Calculated defect formation energy and outward shift of the neighbours for zirconium vacancies

Below are the defect formation energy and outward shift of the neighbours of 16 zirconium vacancies, all computed with PBE+D3(BJ) using VASP 6.6.1.

```
crystal      crystal structure                                       defect  defect formation energy (eV)  mean outward shift of neighbours (Å)
ZrO2                 CdI2 type                 Zr vacancy, cell of 26 atoms                           4.1                                 0.389
ZrHfSeS3                  P3m1                 Zr vacancy, cell of 23 atoms                           6.1                                 0.186
ZrIN                      R-3m                 Zr vacancy, cell of 23 atoms                           9.6                                 0.178
ZrHf2Se3S3                P3m1                 Zr vacancy, cell of 35 atoms                           6.4                                 0.172
ZrHfSe2S2                 P3m1                 Zr vacancy, cell of 23 atoms                           6.5                                 0.163
ZrSnSe2S2                   Pm                 Zr vacancy, cell of 23 atoms                           6.5                                 0.025
ZrSnS4                    P3m1                 Zr vacancy, cell of 23 atoms                           6.7                                 0.015
ZrTiSe2S2                P-3m1                 Zr vacancy, cell of 23 atoms                           8.8                                 0.013
ZrHfTe2Se2                  Pm                 Zr vacancy, cell of 23 atoms                           4.9                                -0.044
ZrTiS4                   P-3m1                 Zr vacancy, cell of 23 atoms                           8.9                                -0.045
Zr2Pt3Se7S3               P3m1  Zr vacancy (next to 6 Se), cell of 44 atoms                           6.9                                -0.046
ZrWS4                    P-6m2                 Zr vacancy, cell of 23 atoms                           4.4                                -0.059
Zr2HfSe6                 P-3m1                 Zr vacancy, cell of 35 atoms                           7.2                                -0.069
ZrMoS4                    Pmma                 Zr vacancy, cell of 23 atoms                           6.6                                -0.118
Zr2TeS3                   P3m1   Zr vacancy (3-fold site), cell of 23 atoms                           4.1                                -0.131
ZrSnTe4                   P3m1                 Zr vacancy, cell of 23 atoms                           4.1                                -0.145
```

Across these crystals, defect formation energy and outward shift of the neighbours do not follow each other in any clear way. The outward shift of the neighbours ranges from -0.145 Å for the Zr vacancy in ZrSnTe4 to 0.389 Å for the Zr vacancy in ZrO2. All defects are neutral. Their energies refer to atoms exchanged with the pure elements.